Unnamed-code calculations at the PBE level provide the maximum shift of a host atom and defect formation energy listed here for 8 point defects in crystals that contain phosphorus.

| crystal | crystal structure | defect | max. shift of a host atom (Å) | defect formation energy (eV) |
|---|---|---|---|---|
| AlGa3P4 | Amm2 | Al interstitial, cell of 33 atoms | 2.3 | 3.1 |
| GaP | zinc blende | P interstitial, cell of 33 atoms | 0.7 | 4.7 |
| In5As3P2 | Imm2 | O interstitial, cell of 31 atoms | 0.6 | -1.3 |
| Ga6AsP5 | Cm | Ga vacancy (site 6 of 6), cell of 35 atoms | 0.5 | 2.8 |
| NbP | I4_1md | Nb interstitial, cell of 37 atoms | 0.5 | 8.1 |
| AgBiP2Se6 | – | Bi-on-Se antisite (3-fold site), sheet, cell of 30 atoms | 0.4 | 1.1 |
| AlGa4In3P8 | Pm | In vacancy (site 1 of 3), cell of 31 atoms | 0.3 | 3.8 |
| AlP | zinc blende | Al interstitial, cell of 55 atoms | 0.1 | 3.7 |

With 8.1 eV, the Nb interstitial in NbP has the highest defect formation energy listed, while the O interstitial in In5As3P2 has the lowest at -1.3 eV. Across the table, knowing the defect formation energy of a crystal says little about its maximum shift of a host atom. The defects are neutral, and their energies are for atoms exchanged with the pure elements.